### Table of change in volume per atom and distance to the site's neighbours for point defects in crystals that contain selenium

Change in volume per atom and distance to the site's neighbours were calculated for 10 point defects in crystals that contain selenium with PET-OMat-S+D3(BJ) in UPET and are collected below.

```
crystal      crystal structure                      defect  change in volume (%)  mean distance to neighbours (Å)
GaCuSe2                  I-42d  Fe-doped, cell of 32 atoms                  −0.7                           2.3838
Zn5HgTe4Se2               P3m1  As-doped, cell of 36 atoms                   0.0                           2.5074
ZrTiSeS3                  P3m1  Cl-doped, cell of 24 atoms                  −0.3                           2.5712
ZrSn2SeS5                 P3m1  As-doped, cell of 36 atoms                   0.0                           2.7120
Al2SeS                   P-6m2   I-doped, cell of 72 atoms                   1.3                           2.7531
In2SeS                      Pm  Sb-doped, cell of 32 atoms                   2.1                           2.7749
W2Se3S                  Pmn2_1                    16.7% Sb                   2.7                           2.7820
GaAgSe2                  I-42d                      25% Pb                   5.7                           2.7901
Se                      P3_121                    11.1% Cl                   0.0                           2.7957
In4Se3S                   P3m1  Bi-doped, cell of 32 atoms                   1.7                           2.8773
```

In most rows a larger distance to the site's neighbours goes with a larger change in volume per atom. Exception: Se with 11.1% Cl has the larger distance to the site's neighbours (2.7957 Å vs 2.7749 Å for Sb-doped In2SeS), but its change in volume per atom is smaller (0.0 % vs 2.1 %). Distance to the site's neighbours is almost the same for W2Se3S with 16.7% Sb and GaAgSe2 with 25% Pb, 2.7820 Å and 2.7901 Å. Change in volume per atom differs clearly: 2.7 % and 5.7 %.